I used VASP 6.6.1 with PBEsol to calculate the maximum shift of a host atom, gap between filled and empty levels and outward shift of the neighbours of 18 oxygen vacancies. The table collects the results.

```
crystal      crystal structure                                               defect  max. shift of a host atom (Å)  gap between filled and empty levels (eV)  mean outward shift of neighbours (Å)
SiGeO4                    Cmmm  O vacancy (next to 1 Ge and 2 Si), cell of 23 atoms                           0.70                                       3.1                                  -0.2
WMoO6                     P4cc           O vacancy (next to 1 Mo), cell of 31 atoms                           0.60                                       0.0                                   0.6
Si2CSO                      Cc                          O vacancy, cell of 29 atoms                           0.29                                       1.9                                  -0.2
Ba2ZrSnO6                Fm-3m                          O vacancy, cell of 39 atoms                           0.39                                       2.5                                  -0.1
MgO                  rock salt                          O vacancy, cell of 31 atoms                           0.01                                       3.1                                   0.0
PbTiO3                    P4mm           O vacancy (next to 1 Ti), cell of 29 atoms                           0.51                                       0.1                                   0.4
ZrSn3O8                   Immm            O vacancy (site 3 of 3), cell of 23 atoms                           0.37                                       1.1                                   0.0
Ge4PbO9                     C2            O vacancy (site 2 of 5), cell of 27 atoms                           0.40                                       2.4                                  -0.1
HfTiGe2O8                 Immm  O vacancy (next to 2 Ge and 1 Ti), cell of 35 atoms                           0.21                                       0.0                                   0.1
MgZn3O4                   Amm2  O vacancy (next to 1 Mg and 3 Zn), cell of 31 atoms                           0.27                                       1.5                                  -0.1
LaNbO4                    C2/c            O vacancy (4-fold site), cell of 23 atoms                           0.13                                       0.8                                   0.0
Al2O3                      R3m            O vacancy (site 2 of 3), cell of 34 atoms                           0.67                                       3.1                                  -0.1
MgZn2CdO4                   Pm            O vacancy (site 4 of 4), cell of 31 atoms                           0.39                                       1.7                                  -0.2
MgZnO2                  P4/mmm  O vacancy (next to 2 Mg and 4 Zn), cell of 31 atoms                           0.14                                       1.8                                  -0.1
LiBO2                   P2_1/c            O vacancy (4-fold site), cell of 31 atoms                           0.13                                       2.9                                  -0.1
BaSr7Ti8O24              Pm-3m            O vacancy (site 2 of 2), cell of 39 atoms                           0.16                                       0.0                                   0.1
Zr2SiGeO8                  I-4           O vacancy (next to 1 Ge), cell of 23 atoms                           0.34                                       2.7                                  -0.3
Hf2TiSnO8                 Immm  O vacancy (next to 2 Hf and 1 Sn), cell of 23 atoms                           0.53                                       1.0                                  -0.1
```

The maximum shift of a host atom of the O vacancy in SiGeO4, 0.70 Å, is the largest in the table, and that of the O vacancy in MgO, 0.01 Å, is the smallest. Knowing the outward shift of the neighbours of a crystal in this table tells little about its maximum shift of a host atom. A mean maximum shift of a host atom of 0.20 Å is found for the 4 crystals that contain magnesium, against 0.39 Å for the remaining ones.